**Calculated volume per atom, density of states near the Fermi level and density of crystals that contain palladium**

The table lists the volume per atom, density of states near the Fermi level and density of 6 crystals that contain palladium, calculated with PBE in Quantum ESPRESSO 7.5. The mean atomic mass requires no calculation beyond the formula and is given for reference.

```
crystal   structure  volume per atom (Å³)  DOS within 0.2 eV of the Fermi level (states/eV per atom)  mean atomic mass (u)  density (g/cm³)
PdSi          P2_13                 14.57                                                       0.33                 67.25            7.667
Co2NiPd       P-6m2                 12.23                                                       1.06                 70.74            9.609
Pd2Si      P6_3/mmc                 14.44                                                       0.46                 80.31            9.233
CuPd3          Pmmm                 14.59                                                       1.44                 95.70           10.894
Co2PdPt      P4/mmm                 13.42                                                       1.22                104.84           12.974
SrPd2Sb2     P4/nmm                 24.03                                                       0.48                108.80            7.519
```

The highest density of states near the Fermi level in the table belongs to CuPd3 (1.44 states/eV per atom). The lowest belongs to PdSi (0.33 states/eV per atom). Density and density of states near the Fermi level broadly go together in this set, with a higher density usually matched by a higher density of states near the Fermi level. PdSi and SrPd2Sb2 run against this tendency. The density of PdSi is higher (7.667 g/cm³ against 7.519 g/cm³), yet its density of states near the Fermi level is lower (0.33 states/eV per atom against 0.48 states/eV per atom).

With PBE, volumes are generally overestimated by a small margin. The calculated densities are correspondingly a little too low.